Results for crystals of space group R-3m: maximum zone-centre phonon frequencies without LO shift

We start with 8 crystals of space group R-3m. Their maximum zone-centre phonon frequencies without LO shift were calculated with PBEsol in the unnamed plane-wave code, and the table shows the results. Do not mistake the mean atomic mass for a computed property, because it comes straight from the formula of each crystal.

```
crystal     mean atomic mass (u)  max. phonon at Γ, no LO shift (cm⁻¹)
Sn2Pb3Se5                    125                                   154
Ni3Sn2Te2                     96                                   288
Sc3S2                         40                                   346
Co3Ir2Si10                    56                                   375
Ti2Ni3S2                      48                                   392
AgGaS2                        60                                   403
VSnO2                         50                                   484
AgAu3O2                      122                                   559
```

The maximum zone-centre phonon frequency without LO shift ranges from 154 cm⁻¹ for Sn2Pb3Se5 up to 559 cm⁻¹ for AgAu3O2. There is no obvious tendency connecting mean atomic mass and maximum zone-centre phonon frequency without LO shift in this table, so one cannot be used to guess the other. The 3 crystals that contain tin have a mean maximum zone-centre phonon frequency without LO shift of 309 cm⁻¹, while the rest average 415 cm⁻¹.